## Table of band gaps for crystals of space group R-3c that contain oxygen

For 13 crystals of space group R-3c that contain oxygen, the table gives the band gaps as calculated with WC in FLEUR. Before these calculations, we relax the crystal structures with PBEsol. The column of mean atomic mass needs no calculation. We read it off the formula.

| crystal | band gap (eV) | mean atomic mass (u) |
|---|---|---|
| Fe2O3 | 0.000 | 31.94 |
| NiSbO3 | 0.000 | 45.69 |
| Rh2O3 | 0.593 | 50.76 |
| Cr2O3 | 0.601 | 30.40 |
| LiBiO3 | 0.684 | 52.78 |
| TeO3 | 1.349 | 43.90 |
| HfHgO3 | 1.416 | 85.42 |
| LiNbO3 | 2.559 | 29.57 |
| Ga2O3 | 2.697 | 37.49 |
| HfZnO3 | 3.428 | 58.37 |
| LaAlO3 | 3.961 | 42.78 |
| SrHfO3 | 4.071 | 62.82 |
| YAlO3 | 5.059 | 32.78 |

We see no clear link between the mean atomic mass and the band gap here.